This table brings together 11 crystals of space group C2/m and their mean nearest-neighbour distance and shear modulus. The numbers come from PET-OMAD-S calculations run in UPET.

```
crystal     mean nearest-neighbour distance (Å)  shear modulus (GPa)
Zr6Al5Ga                                  2.945                 50.9
Al5Tl2                                    2.826                 12.7
Zr2V2ReW                                  2.748                 45.4
Na3YIn2S6                                 2.698                 28.8
TiTa2Al9                                  2.696                 85.9
Cu2AgSn2                                  2.642                 14.2
NbW2Si6                                   2.620                148.3
YSc2N3                                    2.269                141.7
TaNb5C2N4                                 2.172                139.9
Sc4Al3N7                                  2.105                153.6
AlIn2Cu3O6                                1.897                 53.8
```

As a rule of thumb, the shear modulus tends to be lower where the mean nearest-neighbour distance is larger. There are exceptions. NbW2Si6 goes against this: its mean nearest-neighbour distance is larger than that of AlIn2Cu3O6 (2.620 Å against 1.897 Å), yet its shear modulus is higher (148.3 GPa against 53.8 GPa). The mean nearest-neighbour distance of Cu2AgSn2, 2.642 Å, is very close to that of NbW2Si6, 2.620 Å. Their shear modulus is not: 14.2 GPa for Cu2AgSn2 and 148.3 GPa for NbW2Si6.

Calculations of this kind do not tell us whether all of these crystals can actually be made. Some of them exist only on paper.